The following band gaps values were obtained from GPAW calculations with HSE06@PBE. The set comprised 6 crystals that contain indium. The geometries used were taken from prior relaxations with PBEsol. The mean atomic mass was not a result of the calculations. It followed from the chemical formula.

| crystal | structure | band gap (eV) | mean atomic mass (u) |
|---|---|---|---|
| Al3In3As5P | Cm | 1.5 | 69.25 |
| AlIn3P4 | R3m | 1.8 | 61.92 |
| Al2InAs3 | Cm | 1.8 | 65.59 |
| YAlInN3 | C2/m | 2.6 | 45.45 |
| Al2InN3 | Cc | 3.2 | 35.13 |
| RbInBrCl | P4mm | 3.3 | 78.91 |

The band gap ranged from 1.5 eV for Al3In3As5P to 3.3 eV for RbInBrCl. Across these crystals, the band gap gave no useful indication of the mean atomic mass.